### Calculated density and band gap for crystals that contain zinc

This table lists the density and band gap of 8 crystals that contain zinc. The values were calculated with LDA in CP2K 2026.2. Unlike the other values, the mean atomic mass is not a result of the calculations. It is taken from the formula.

```
crystal	structure	density (g/cm³)	mean atomic mass (u)	band gap (eV)
Mg3ZnO4	P3m1	3.6	25.29	1.9
KZnSb	P6_3mc	3.8	75.41	0.3
Zn7SeS6	Imm2	4.5	52.07	1.8
ZnCd2Br4F2	Immm	4.6	71.98	1.6
Mg3Zn2O5	Immm	5.0	28.37	2.6
Zn2Si2Te3S3	C2/m	5.3	66.59	0.0
Zn2Hg2TeS3	P3m1	6.7	94.47	0.0
ZnHg3Te2Se2	Cm	7.7	135.04	0.0
```

When the density is higher, the band gap is usually smaller. One exception can be seen when Mg3Zn2O5 is compared with KZnSb. Mg3Zn2O5 has the higher density, 5.0 g/cm³ against 3.8 g/cm³. But its band gap is larger, 2.6 eV against 0.3 eV. The table spans values of the density from 3.6 g/cm³ to 7.7 g/cm³. The top value is found for ZnHg3Te2Se2. The bottom value is found for Mg3ZnO4. A mean density of 6.6 g/cm³ is found for the 3 crystals that contain tellurium. The remaining crystals give a mean of 4.3 g/cm³.